Defect formation energy, maximum gap near the Fermi level, outward shift of the neighbours and maximum shift of a host atom of nitrogen vacancies in crystals that contain nitrogen

Here are the defect formation energy, maximum gap near the Fermi level, outward shift of the neighbours and maximum shift of a host atom I got for 12 nitrogen vacancies in crystals that contain nitrogen. All values were calculated in VASP 6.6.1 with PBEsol.

```
crystal     crystal structure                                                                              defect  defect formation energy (eV)  max. gap near the Fermi level (eV)  mean outward shift of neighbours (Å)  max. shift of a host atom (Å)
Ge3N4                    P31c                                           N vacancy (site 1 of 4), cell of 27 atoms                          2.89                               0.898                                  -0.1                            0.1
AlGa5N6                    Cm                                           N vacancy (site 6 of 6), cell of 23 atoms                          3.71                               1.894                                  -0.1                            0.1
Al6GaInN8                  Pm                                           N vacancy (site 1 of 8), cell of 31 atoms                          4.51                               1.762                                  -0.1                            0.4
GaAlN2                     Cm                                           N vacancy (site 4 of 6), cell of 23 atoms                          4.55                               1.962                                  -0.1                            0.1
MgGeN2                    R3m                                 N vacancy (next to 3 Ge and 1 Mg), cell of 27 atoms                          2.70                               0.677                                   0.0                            0.1
Mg2GeSnN4                  Pc                                           N vacancy (site 2 of 4), cell of 31 atoms                          2.66                               1.328                                   0.0                            0.2
Sc2AlInN4                Pmm2  N vacancy (site 2 of 4), −1.6% biaxial strain in the (001) plane, cell of 31 atoms                          2.56                               0.765                                   0.0                            0.3
AlIn2N3                    Cm                                           N vacancy (site 2 of 6), cell of 35 atoms                          2.83                               1.308                                   0.0                            0.3
Sc3In2N5                 C2/m                                           N vacancy (site 1 of 3), cell of 29 atoms                          2.88                               1.052                                   0.0                            0.1
Sc3GaIn3N7                R3m                                           N vacancy (site 2 of 7), cell of 41 atoms                          1.30                               0.427                                   0.1                            0.2
YSc3InN5                   Cm                                  N vacancy (next to 4 Sc and 2 Y), cell of 29 atoms                          3.83                               0.817                                   0.1                            0.1
GaBN2                    P3m1                                  N vacancy (next to 3 B and 1 Ga), cell of 35 atoms                          4.09                               2.149                                   0.1                            0.4
```

There was a general tendency for a larger maximum gap near the Fermi level to go with a higher defect formation energy. The N vacancy in Mg2GeSnN4 and the N vacancy in YSc3InN5 did not fit this. The maximum gap near the Fermi level of the N vacancy in Mg2GeSnN4 was larger (1.328 eV against 0.817 eV), but its defect formation energy was lower, 2.66 eV against 3.83 eV.

For the defect energies, the defects were neutral and atoms were exchanged with the pure elements.